The table below lists the densities of states near the Fermi level of 10 crystals that contain titanium, calculated with revTPSS in VASP. The crystal structures used in these calculations had previously been relaxed with PBEsol. The column for mean atomic mass is derived from the chemical formulae rather than from the calculations.

```
crystal             mean atomic mass (u)  DOS within 0.2 eV of the Fermi level (states/eV per atom)
TiCo3Ru3Mo (P-4m2)                  78.0                                                       1.00
Sr2TiRuO6 (P4/mmm)                  42.0                                                       0.32
Ti3TaSi4 (Pmmm)                     54.6                                                       0.56
Ti2NbAl5 (Pmm2)                     40.4                                                       0.47
TiW3 (Cmmm)                        149.8                                                       0.75
TiPt3Si3Ge (Pm)                     98.7                                                       0.54
TiTaCN (R3m)                        63.7                                                       0.32
Mg2TiB6 (Cmmm)                      17.9                                                       0.21
Ti3PtSi4 (Pm)                       56.4                                                       0.62
TiNbN2 (P4/mmm)                     42.2                                                       0.44
```

The highest density of states near the Fermi level in the table belongs to TiCo3Ru3Mo, with 1.00 states/eV per atom. At the other end of the range lies Mg2TiB6, with 0.21 states/eV per atom. Crystals with a higher density of states near the Fermi level tend to have a higher mean atomic mass as well, although the trend is not without exceptions. Ti2NbAl5 and TiTaCN go against this tendency. Ti2NbAl5 has the higher density of states near the Fermi level of the two (0.47 states/eV per atom against 0.32 states/eV per atom). Yet its mean atomic mass is lower: 40.4 u against 63.7 u. The tendency is also not borne out by Ti3PtSi4 and TiPt3Si3Ge. In this case the crystal with the higher density of states near the Fermi level, Ti3PtSi4 at 0.62 states/eV per atom versus 0.54 states/eV per atom, has the lower mean atomic mass, 56.4 u against 98.7 u.